This table collects 10 point defects in crystals that contain lithium. Their defect formation energy, gap between filled and empty levels and outward shift of the neighbours were calculated with VASP at the r2SCAN level.

```
crystal     crystal structure                                               defect  defect formation energy (eV)  gap between filled and empty levels (eV)  mean outward shift of neighbours (Å)
Li2PtH4                I4/mmm                         Pt vacancy, cell of 27 atoms                         3.027                                      1.61                                 −0.36
Li3AlGa2O6               C2/m                  Al-on-Ga antisite, cell of 36 atoms                        −3.188                                      5.51                                 −0.06
Na2Li2TeSe                R3m                         Te vacancy, cell of 23 atoms                         3.830                                      0.88                                 −0.06
Li3TaO4                 I-43m  O vacancy (next to 5 Li and 1 Ta), cell of 31 atoms                         7.179                                      1.25                                  0.06
BaLiF3       cubic perovskite                          F vacancy, cell of 39 atoms                         7.041                                      1.02                                  0.07
Rb2Li2SeS              P2_1/m                          S vacancy, cell of 23 atoms                         5.131                                      1.18                                  0.09
Li2S             antifluorite                         Li vacancy, cell of 47 atoms                         1.386                                      0.00                                  0.12
LiIO3                    P6_3                         Li vacancy, cell of 29 atoms                         5.491                                      0.00                                  0.15
LiHO                        –                  Li vacancy, sheet, cell of 23 atoms                         5.530                                      0.00                                  0.18
LiRuBi2O6                  R3           Bi vacancy (site 1 of 2), cell of 29 atoms                         4.756                                      0.00                                  0.24
```

Looking at outward shift of the neighbours and gap between filled and empty levels side by side, most crystals with a larger outward shift of the neighbours show a smaller gap between filled and empty levels. The trend does not hold for the S vacancy in Rb2Li2SeS and the Te vacancy in Na2Li2TeSe. The S vacancy in Rb2Li2SeS has a larger outward shift of the neighbours than the Te vacancy in Na2Li2TeSe (0.09 Å and −0.06 Å). Its gap between filled and empty levels of 1.18 eV is still larger than the 0.88 eV of the Te vacancy in Na2Li2TeSe.

We treat the defects as neutral and take the pure elements as the source and sink for added or removed atoms.